For 10 films with (100) faces I calculated the surface energy, ionisation energy and electron affinity with r2SCAN, running the calculations in VASP. The table lists the results.

```json
[
  {"crystal": "SrHBr(100)", "crystal structure": "P4/nmm", "film": "8.4 Å", "surface energy (J/m²)": 0.490, "ionisation energy (eV)": 5.642, "electron affinity (eV)": 1.2},
  {"crystal": "Sr2HfSnO6(100)", "crystal structure": "I4/m", "film": "8.5 Å", "surface energy (J/m²)": 1.429, "ionisation energy (eV)": 6.240, "electron affinity (eV)": 3.2},
  {"crystal": "Zn5SeS4(100)", "crystal structure": "Imm2", "film": "5.7 Å", "surface energy (J/m²)": 0.552, "ionisation energy (eV)": 6.183, "electron affinity (eV)": 3.4},
  {"crystal": "Ga2InAs2P(100)", "crystal structure": "Imm2", "film": "4.1 Å", "surface energy (J/m²)": 0.562, "ionisation energy (eV)": 5.528, "electron affinity (eV)": 3.5},
  {"crystal": "AlIn2SbAs2(100)", "crystal structure": "Imm2", "film": "4.4 Å", "surface energy (J/m²)": 0.476, "ionisation energy (eV)": 5.334, "electron affinity (eV)": 3.7},
  {"crystal": "Cd5SeS4(100)", "crystal structure": "Imm2", "film": "4.2 Å", "surface energy (J/m²)": 0.370, "ionisation energy (eV)": 6.168, "electron affinity (eV)": 3.7},
  {"crystal": "SrCu2O3(100)", "crystal structure": "Cmmm", "film": "7.8 Å", "surface energy (J/m²)": 0.953, "ionisation energy (eV)": 4.335, "electron affinity (eV)": 4.2},
  {"crystal": "Ga2In3As5(100)", "crystal structure": "Imm2", "film": "6.3 Å", "surface energy (J/m²)": 0.645, "ionisation energy (eV)": 5.214, "electron affinity (eV)": 4.5},
  {"crystal": "B3P2N(100)", "crystal structure": "Imm2", "film": "6.0 Å", "surface energy (J/m²)": 1.236, "ionisation energy (eV)": 5.781, "electron affinity (eV)": 4.5},
  {"crystal": "ZrGeO4(100)", "crystal structure": "Cmmm", "film": "9.8 Å", "surface energy (J/m²)": 1.145, "ionisation energy (eV)": 7.888, "electron affinity (eV)": 6.8}
]
```

The surface energy and the ionisation energy appear unrelated in this set of crystals. Of all the crystals here, ZrGeO4(100) has the highest ionisation energy (7.888 eV) and SrCu2O3(100) the lowest ionisation energy (4.335 eV).